I used SevenNet with SevenNet-l3i5 to calculate the longitudinal speed of sound and estimated Vickers hardness for 7 crystals of three elements. The table gives the values I obtained.

| crystal | longitudinal speed of sound (km/s) | estimated Vickers hardness (GPa) |
|---|---|---|
| Si4GeC5 (I-4) | 9.86 | 19.0 |
| Si3Ge3N8 (C2) | 8.95 | 18.0 |
| InB4Sb5 (Cm) | 4.30 | 5.5 |
| Ga2AsP (I-42d) | 4.96 | 5.2 |
| SiGe2Sn (P-4m2) | 4.53 | 3.7 |
| In4Sb3P (P-4m2) | 3.45 | 2.4 |
| GaIn2Sb3 (P3m1) | 3.15 | 2.1 |

Of all the crystals in the table, Si4GeC5 has the highest longitudinal speed of sound (9.86 km/s) and GaIn2Sb3 the lowest (3.15 km/s). Crystals with a higher longitudinal speed of sound mostly have a higher estimated Vickers hardness as well, though this is a tendency and not a strict rule. I noticed at least one case that does not fit. With 4.96 km/s, the longitudinal speed of sound of Ga2AsP is higher than the 4.30 km/s of InB4Sb5, but the estimated Vickers hardness of Ga2AsP is lower, at 5.2 GPa against 5.5 GPa.